Calculated ionisation energy and minimum direct gap are tabulated for 12 films that contain aluminium. Calculations were done with PBE in CP2K. The geometries used here come from an earlier relaxation with PBEsol.

| crystal | crystal structure | film | ionisation energy (eV) | minimum direct gap (eV) |
|---|---|---|---|---|
| AlGaO3(11-20) | R3c | 4.9 Å | 6.798 | 2.05 |
| Al2SbAs(11-20) | P3m1 | 6.3 Å | 5.155 | 0.87 |
| Al2In2S5O(100) | C2 | 4.5 Å | 5.892 | 1.06 |
| Al2PN(11-20) | R3m | 8.6 Å | 5.087 | 0.97 |
| Al6SbAs3P2(10-10) | P31m | 6.0 Å | 5.300 | 1.11 |
| AlAgS2(11-20) | P3m1 | 15.7 Å | 5.861 | 1.59 |
| Al4GaAs5(100) | Imm2 | 4.0 Å | 5.635 | 1.89 |
| LiAlS2(11-20) | P3m1 | 11.3 Å | 6.170 | 2.45 |
| BaAlSiH(11-20) | P3m1 | 8.6 Å | 3.793 | 0.71 |
| ScAlN2(110) | P4/mmm | 4.3 Å | 3.546 | 1.12 |
| AlGa4As5(100) | I-4 | 13.5 Å | 4.508 | 1.05 |
| Sc3AlN4(11-20) | R-3m | 7.8 Å | 3.326 | 0.27 |

Where the minimum direct gap is larger, the ionisation energy is usually higher as well. Compare ScAlN2(110) (minimum direct gap 1.12 eV, ionisation energy 3.546 eV) with Al2SbAs(11-20) (minimum direct gap 0.87 eV, ionisation energy 5.155 eV). ScAlN2(110) has the larger minimum direct gap, yet the lower ionisation energy. For Al6SbAs3P2(10-10) and ScAlN2(110), the minimum direct gap is nearly identical (1.11 eV, 1.12 eV), while the ionisation energy is clearly different (5.300 eV, 3.546 eV).